# Elastic constant C12 and density of crystals of space group Pm-3m

The table lists elastic constant C12 and density for 12 crystals of space group Pm-3m. All values were calculated with r2SCAN in the unnamed plane-wave code.

| crystal | C12 (GPa) | density (g/cm³) |
|---|---|---|
| Sc3InC | 43 | 4.64 |
| HfTa3C4 | 116 | 14.02 |
| YB6 | 29 | 3.74 |
| NbV3C4 | 139 | 6.35 |
| GdB6 | 24 | 5.35 |
| Zr3TaC4 | 117 | 8.36 |
| Sc3AgN | 108 | 4.94 |
| Ti3SnC | 149 | 6.02 |
| Hf3NbC4 | 115 | 11.57 |
| CaB6 | 6 | 2.46 |
| Ca3GeP | 13 | 2.40 |
| Zr4C3N | 111 | 6.72 |

- Sorted by elastic constant C12, the crystals show a mostly rising density. A crystal with a higher elastic constant C12 usually has a higher density.
- Compare Ti3SnC and Hf3NbC4. For Ti3SnC, the elastic constant C12 is 149 GPa, for Hf3NbC4 it is 115 GPa. So the elastic constant C12 of Ti3SnC is higher. But the density of Ti3SnC, 6.02 g/cm³, is lower than that of Hf3NbC4, 11.57 g/cm³.
- Compare HfTa3C4 and Zr3TaC4. The elastic constant C12 is 116 GPa and 117 GPa, nearly equal. The density is 14.02 g/cm³ and 8.36 g/cm³, clearly different.